### Density and volume per atom for crystals of space group P3m1

This table holds density and volume per atom of 18 crystals of space group P3m1. None of it is measured. I calculated everything with rev-vdW-DF2 in Quantum ESPRESSO. The mean atomic mass is not computed. I derived it from the formula.

<table>
<tr><th>crystal</th><th>mean atomic mass (u)</th><th>density (g/cm³)</th><th>volume per atom (Å³)</th></tr>
<tr><td>PtWTe2Se2</td><td>132.0</td><td>9.1</td><td>24.2</td></tr>
<tr><td>Ta2NbReTe8</td><td>138.5</td><td>8.6</td><td>26.8</td></tr>
<tr><td>PtMo3Te3Se5</td><td>105.0</td><td>7.8</td><td>22.4</td></tr>
<tr><td>HgGeSe</td><td>117.4</td><td>7.5</td><td>25.8</td></tr>
<tr><td>NbWSe2S2</td><td>83.1</td><td>6.9</td><td>19.9</td></tr>
<tr><td>Mo2Sn2Te5Se3</td><td>108.7</td><td>6.9</td><td>26.2</td></tr>
<tr><td>MoTeS</td><td>85.2</td><td>6.6</td><td>21.5</td></tr>
<tr><td>WSn2Se3S3</td><td>83.8</td><td>6.1</td><td>22.9</td></tr>
<tr><td>Si4Ge3Pb2C3</td><td>65.1</td><td>6.0</td><td>18.0</td></tr>
<tr><td>TiSnTe2Se2</td><td>96.6</td><td>5.9</td><td>27.1</td></tr>
<tr><td>ZnPbNCl</td><td>80.5</td><td>5.9</td><td>22.7</td></tr>
<tr><td>CdGe2SnO5</td><td>50.7</td><td>5.7</td><td>14.7</td></tr>
<tr><td>Si3Ge2Sn3C4</td><td>52.8</td><td>5.2</td><td>16.8</td></tr>
<tr><td>ZrTiSeS3</td><td>52.4</td><td>4.1</td><td>21.4</td></tr>
<tr><td>Al3B3As2N4</td><td>26.6</td><td>3.9</td><td>11.4</td></tr>
<tr><td>Al3B3Sb2N4</td><td>34.4</td><td>3.7</td><td>15.4</td></tr>
<tr><td>Ca3SnBr8</td><td>73.2</td><td>3.7</td><td>32.9</td></tr>
<tr><td>Al3B3P2N4</td><td>19.3</td><td>2.4</td><td>13.4</td></tr>
</table>

Crystals with a higher mean atomic mass mostly have a higher density too. Compare Ca3SnBr8 and CdGe2SnO5. The mean atomic mass of Ca3SnBr8 is higher (73.2 u against 50.7 u), but its density, 3.7 g/cm³, is lower than that of CdGe2SnO5, 5.7 g/cm³. More room per atom explains the result. Ca3SnBr8 has heavier atoms than CdGe2SnO5, but a volume per atom of 32.9 Å³ against 14.7 Å³ makes it the less dense of the two. In the series Al3B3P2N4 2.4 g/cm³, Al3B3As2N4 3.9 g/cm³, Al3B3Sb2N4 3.7 g/cm³, one element steps down its group, but the density does not move in one direction.